For 11 crystals of space group Pm that contain silicon, the densities of states near the Fermi level were calculated with MS2, using VASP, and are collected in the table below. Before these calculations, the structures had been relaxed with r2SCAN. The mean atomic mass is not a result of the calculations. It follows directly from the chemical formula.

```
crystal      DOS within 0.2 eV of the Fermi level (states/eV per atom)  mean atomic mass (u)
ZrPt3Si2Ge2                                                      0.476                 109.7
CoNiPt2Si4                                                       0.289                  77.5
ZrHf2NiSi4                                                       0.495                  77.4
ZrTiTa2Si4                                                       0.469                  76.7
ZrHf2TiSi4                                                       0.249                  76.1
Zr2HfNiSi4                                                       0.524                  66.5
CoNi2PtSi4                                                       0.268                  60.5
Ni3PtSi4                                                         0.281                  60.4
ZrTiMo2Si4                                                       0.673                  55.4
ZrTiV2Si4                                                        0.581                  44.2
ZrTi3Si4                                                         0.280                  43.4
```

The density of states near the Fermi level does not rise or fall with the mean atomic mass in any consistent manner here. No crystal in the table has a density of states near the Fermi level above that of ZrTiMo2Si4, which is 0.673 states/eV per atom, and none has one below that of ZrHf2TiSi4, which is 0.249 states/eV per atom.